**Crystals of four elements: density and longitudinal speed of sound**

The table lists the density and longitudinal speed of sound of 10 crystals of four elements, calculated with PET-MAD-S 1.6+D3(BJ) in UPET 0.3.1. Unlike the other columns, the mean atomic mass is determined by the formula alone and was not calculated.

```
crystal      structure  density (g/cm³)  mean atomic mass (u)  longitudinal speed of sound (km/s)
InBPN             P3m1             5.17                 42.65                                6.43
LiTiAlPd         F-43m             5.53                 47.05                                6.10
Be2Cd2SeS3        Pmm2             4.40                 52.25                                5.04
LiWBiO6           Imma             5.82                 55.08                                5.76
Ba2ZrSnO6       P4/mmm             6.71                 58.06                                6.63
GaCd2CuS4        I-42m             4.70                 60.79                                4.60
AlInSbAs          P3m1             4.94                 84.62                                4.26
ZnHgSeS            R3m             6.56                 94.25                                3.59
AlCd2AgTe4       I-42m             5.60                108.76                                3.33
Mg2Cd3HgTe6         C2             5.49                112.67                                3.15
```

A higher longitudinal speed of sound is, for most entries, accompanied by a lower mean atomic mass. Ba2ZrSnO6 and LiTiAlPd run counter to this tendency. With 6.63 km/s, Ba2ZrSnO6 has a higher longitudinal speed of sound than LiTiAlPd with 6.10 km/s, but a higher mean atomic mass: 58.06 u compared with 47.05 u. For the crystals that contain cadmium, 4 in number, the longitudinal speed of sound averages 4.03 km/s. The others average 5.46 km/s.